Calculated minimum optical phonon frequency, lattice parameter a, density and minimum direct gap for crystals of space group P3m1 that contain sulfur

For 12 crystals of space group P3m1 that contain sulfur, the minimum optical phonon frequency, lattice parameter a, density and minimum direct gap were calculated with r2SCAN using the unnamed code, and the results are given below.

<table>
<tr><th>crystal</th><th>min. optical phonon at Γ (cm⁻¹)</th><th>a (Å)</th><th>density (g/cm³)</th><th>minimum direct gap (eV)</th></tr>
<tr><td>ZnHgSeS</td><td>14.73</td><td>4.0639</td><td>6.4</td><td>0.265</td></tr>
<tr><td>Cd3HgS4</td><td>24.88</td><td>4.1726</td><td>5.4</td><td>0.953</td></tr>
<tr><td>Cd4TeSe2S</td><td>24.34</td><td>4.3681</td><td>5.4</td><td>0.482</td></tr>
<tr><td>Cd3TeSeS</td><td>20.26</td><td>4.3755</td><td>5.4</td><td>0.337</td></tr>
<tr><td>Cd2TeS</td><td>33.06</td><td>4.3927</td><td>5.3</td><td>0.483</td></tr>
<tr><td>Zn4TeSe2S</td><td>38.57</td><td>4.0339</td><td>5.1</td><td>0.888</td></tr>
<tr><td>BeCd5Se3S3</td><td>22.93</td><td>4.1255</td><td>5.0</td><td>1.103</td></tr>
<tr><td>MgCd3Se2S2</td><td>28.96</td><td>4.2098</td><td>4.6</td><td>1.405</td></tr>
<tr><td>MgCd5S6</td><td>27.01</td><td>4.1408</td><td>4.3</td><td>1.829</td></tr>
<tr><td>Zn7CdS8</td><td>28.93</td><td>3.8437</td><td>4.2</td><td>2.159</td></tr>
<tr><td>Ca2CdHgS4</td><td>16.05</td><td>4.3197</td><td>3.8</td><td>1.208</td></tr>
<tr><td>Mg3TeSeS</td><td>26.71</td><td>4.2573</td><td>3.2</td><td>2.018</td></tr>
</table>

The density and the minimum direct gap tend to move in opposite directions: a higher density usually goes with a smaller minimum direct gap. Cd3HgS4 and Cd2TeS break the pattern. The density is 5.4 g/cm³ for Cd3HgS4 and 5.3 g/cm³ for Cd2TeS, yet the minimum direct gap of Cd3HgS4, 0.953 eV, is larger than the 0.483 eV of Cd2TeS. The 3 crystals that contain magnesium have a mean minimum direct gap of 1.751 eV, while the others have one of 0.875 eV. Calculations of this kind cannot tell whether every crystal in this list can actually be made. Some are known only on paper.